## Band gap and density in a set of crystals that contain zinc

For 14 crystals that contain zinc, the band gap and density were obtained from PBEsol calculations carried out with VASP, and the results are collected in the following table. The band gaps from PBEsol generally fall short of those found by measurement.

| crystal | structure | band gap (eV) | density (g/cm³) |
|---|---|---|---|
| ZnPt | R-3m | 0.000 | 15.075 |
| La2Zn6Si3Pb | P-6m2 | 0.000 | 6.985 |
| Zn3Ni4Si3 | Pm | 0.000 | 6.817 |
| ZnGa3 | Cu3Au type | 0.000 | 6.814 |
| BaZn2Sn2 | P4/nmm | 0.000 | 6.757 |
| MnZnAs | P4/nmm | 0.000 | 6.590 |
| PrZnPO | R-3m | 0.000 | 6.229 |
| ZnHgS2 | R3m | 0.354 | 6.170 |
| Zn3CdTe4 | Pm | 0.956 | 5.766 |
| Zn10TeSe8S | Cm | 0.902 | 5.311 |
| Zn2Cd9HgS12 | Cm | 1.002 | 5.013 |
| ZrZnSeO2 | P4/mmm | 0.000 | 4.969 |
| ZnCdGe2P4 | I-4 | 1.022 | 4.436 |
| Mg2ZnCdS3O | Pm | 1.221 | 3.598 |

As a rule, those crystals whose band gap is larger have a density that is lower. Not every pair follows the trend. ZnHgS2, whose band gap is larger than that of ZrZnSeO2 (0.354 eV versus 0.000 eV), has a density of 6.170 g/cm³, which is higher than the 4.969 g/cm³ found for ZrZnSeO2.